### Comparison of gap between filled and empty levels, outward shift of the neighbours and defect formation energy across point defects in crystals that contain hydrogen

The table lists the gap between filled and empty levels, outward shift of the neighbours and defect formation energy of 6 point defects in crystals that contain hydrogen, calculated with PBE in GPAW 26.7.0.

| crystal | crystal structure | defect | gap between filled and empty levels (eV) | mean outward shift of neighbours (Å) | defect formation energy (eV) |
|---|---|---|---|---|---|
| LiH | rock salt | Li vacancy, cell of 53 atoms | 0.00 | 0.126 | 3.107 |
| RbKH2 | R-3m | K-on-Rb antisite, cell of 28 atoms | 3.16 | -0.074 | -0.076 |
| CaCdH4O4 | – | H vacancy (site 2 of 2), sheet, cell of 19 atoms | 0.50 | 0.107 | 2.929 |
| AlGaH6 | Imma | H vacancy (next to 2 Ga), cell of 31 atoms | 0.00 | 0.006 | 0.582 |
| AlH3 | Fd-3m | Al vacancy, cell of 63 atoms | 0.00 | -0.361 | 7.427 |
| BaSrH4 | P4/mmm | Sr-on-Ba antisite, cell of 24 atoms | 0.80 | -0.086 | -0.140 |

A higher defect formation energy generally goes with a smaller gap between filled and empty levels. The trend does not hold for the K-on-Rb antisite in RbKH2 against the Sr-on-Ba antisite in BaSrH4. Although the K-on-Rb antisite in RbKH2 has a higher defect formation energy, -0.076 eV compared with -0.140 eV, its gap between filled and empty levels of 3.16 eV is larger than the 0.80 eV of the Sr-on-Ba antisite in BaSrH4.

Only neutral defects are considered. The pure elements serve as the reservoir for exchanged atoms.